Crystals that contain ruthenium: bulk modulus, elastic constant C13 and elastic constant C33

This table covers 8 crystals that contain ruthenium. Its columns hold the bulk modulus, elastic constant C13 and elastic constant C33, which we obtain from PET-MAD-S 1.6 calculations in UPET 0.3.1.

```
crystal           bulk modulus (GPa)  C13 (GPa)  C33 (GPa)
MgZrInRu (P4mm)                   83         65      85.24
ZrVRu (P-62m)                    146        130     140.21
TiCuRu2 (P4/mmm)                 191        166     243.81
TaRuN2 (P3m1)                    226        170     295.64
NbRu2 (I4/mmm)                   234        194     339.85
RuWN2 (P6_3/mmc)                 308        254     435.71
RuWN (P4/nmm)                    337        221     440.46
Ru2Mo2P3C (P3m1)                 226        174     451.06
```

The elastic constant C13 is highest for RuWN2 and lowest for MgZrInRu: 254 GPa against 65 GPa. On the whole, the crystals with the higher bulk modulus also have the higher elastic constant C13. RuWN and RuWN2 break the tendency. The bulk modulus is higher for RuWN (337 GPa, against 308 GPa), while the elastic constant C13 is lower for RuWN (221 GPa, against 254 GPa).